Films with (110) faces: electron affinity and minimum direct gap

I ran PBE calculations in SIESTA for 7 films with (110) faces. The table gives their electron affinity and minimum direct gap. The geometries come from an earlier relaxation with PBEsol. That is not the method behind the values here.

| crystal | crystal structure | film | electron affinity (eV) | minimum direct gap (eV) |
|---|---|---|---|---|
| GeSn(110) | zinc blende | 10.8 Å, H-capped | 3.70 | 0.635 |
| SrTe(110) | rock salt | 7.0 Å | 2.28 | 1.067 |
| SiGe(110) | zinc blende | 3.9 Å, H-capped | 2.69 | 2.270 |
| Al5P3N2(110) | – | 10 Å, N at the surface | 4.45 | 0.364 |
| GaN(110) | zinc blende | 4.8 Å | 4.06 | 1.864 |
| InN(110) | zinc blende | 3.5 Å | 3.95 | 1.411 |
| BN(110) | zinc blende | 7.6 Å | 4.16 | 3.037 |

Knowing the electron affinity of a crystal here tells you little about its minimum direct gap. For the 4 crystals that contain nitrogen, I get a mean electron affinity of 4.16 eV. The remaining ones give 2.89 eV. The electron affinity ranges from 2.28 eV for SrTe(110) to 4.45 eV for Al5P3N2(110).